Crystals that contain oxygen: maximum zone-centre phonon frequency without LO shift and mean nearest-neighbour distance

The table lists the maximum zone-centre phonon frequency without LO shift and mean nearest-neighbour distance of 8 crystals that contain oxygen, calculated with rVV10 in VASP.

```
crystal	structure	max. phonon at Γ, no LO shift (cm⁻¹)	mean nearest-neighbour distance (Å)
Pb2SO	P-4m2	229	2.68
WO3	ReO3 type	562	1.92
GeSnO2	P4/nmm	507	2.19
SeO2	Aea2	831	1.67
CO2	rutile	2304	1.18
HfZnGe2O5	P3m1	550	2.05
GePbO2	P4/nmm	484	2.24
TeO2	Aea2	567	1.96
```

There is a tendency for the maximum zone-centre phonon frequency without LO shift to be lower when the mean nearest-neighbour distance is larger. The tendency does not hold for TeO2 and WO3. Although TeO2 has a larger mean nearest-neighbour distance (1.96 Å against 1.92 Å), its maximum zone-centre phonon frequency without LO shift of 567 cm⁻¹ is higher than the 562 cm⁻¹ of WO3. Of all entries, Pb2SO has the largest mean nearest-neighbour distance (2.68 Å) and CO2 the smallest mean nearest-neighbour distance (1.18 Å).